This table collects calculated band gaps for 9 crystals that contain nitrogen, obtained with AM05 in SIESTA. All crystal structures had previously been relaxed using PBEsol. Unlike the other columns, the mean atomic mass is not calculated but taken from the formula.

```
crystal,structure,mean atomic mass (u),band gap (eV)
Hf2GeN4,P2_1/m,69.38,1.499
InN,P6_3/mmc,64.41,0.000
Sc2InN3,P4/mmm,41.13,0.226
YSc2N3,I4/mmm,36.81,0.000
HfZnN2,I4_1/amd,67.97,0.971
B3AsN2,I-4m2,22.56,0.693
MgSiN2,Pna2_1,20.10,4.174
ScN,P6_3/mmc,29.48,0.324
Ti2N,I4_1/amd,36.58,0.000
```

No clear trend links the band gap to the mean atomic mass here.